**Calculated volume per atom, formation energy, elastic constant C13 and estimated Vickers hardness of crystals of space group R3m**

This table holds calculated values of the volume per atom, formation energy, elastic constant C13 and estimated Vickers hardness for 8 crystals of space group R3m. All calculations used PBEsol and were run in Quantum ESPRESSO 7.5.

```json
[
  {"crystal": "In4SbAs2P", "volume per atom (Å³)": 28.98, "formation energy (eV/atom)": -0.1373, "C13 (GPa)": 31.7, "estimated Vickers hardness (GPa)": 4},
  {"crystal": "Al4SbAs2P", "volume per atom (Å³)": 23.71, "formation energy (eV/atom)": -0.3507, "C13 (GPa)": 36.9, "estimated Vickers hardness (GPa)": 6},
  {"crystal": "Ga4SbAs2P", "volume per atom (Å³)": 23.41, "formation energy (eV/atom)": -0.2453, "C13 (GPa)": 33.0, "estimated Vickers hardness (GPa)": 6},
  {"crystal": "InSiP", "volume per atom (Å³)": 23.45, "formation energy (eV/atom)": -0.0824, "C13 (GPa)": 37.0, "estimated Vickers hardness (GPa)": 6},
  {"crystal": "InBP2", "volume per atom (Å³)": 17.83, "formation energy (eV/atom)": 0.1380, "C13 (GPa)": 60.3, "estimated Vickers hardness (GPa)": 6},
  {"crystal": "GaAlP2", "volume per atom (Å³)": 20.29, "formation energy (eV/atom)": -0.4899, "C13 (GPa)": 43.5, "estimated Vickers hardness (GPa)": 7},
  {"crystal": "Si3Ge", "volume per atom (Å³)": 20.61, "formation energy (eV/atom)": 0.0097, "C13 (GPa)": 39.4, "estimated Vickers hardness (GPa)": 9},
  {"crystal": "InAlN2", "volume per atom (Å³)": 12.85, "formation energy (eV/atom)": -0.6527, "C13 (GPa)": 89.2, "estimated Vickers hardness (GPa)": 11}
]
```

In most cases, the crystal with the higher elastic constant C13 has the smaller volume per atom. Against the tendency, the volume per atom of Al4SbAs2P is larger than that of Ga4SbAs2P (23.71 Å³ against 23.41 Å³), even though Al4SbAs2P has the higher elastic constant C13 (36.9 GPa against 33.0 GPa). For Al4SbAs2P 36.9 GPa, Ga4SbAs2P 33.0 GPa, In4SbAs2P 31.7 GPa, where one element moves down a group, the elastic constant C13 falls at every step. The elastic constant C13 ranges from 31.7 GPa for In4SbAs2P to 89.2 GPa for InAlN2.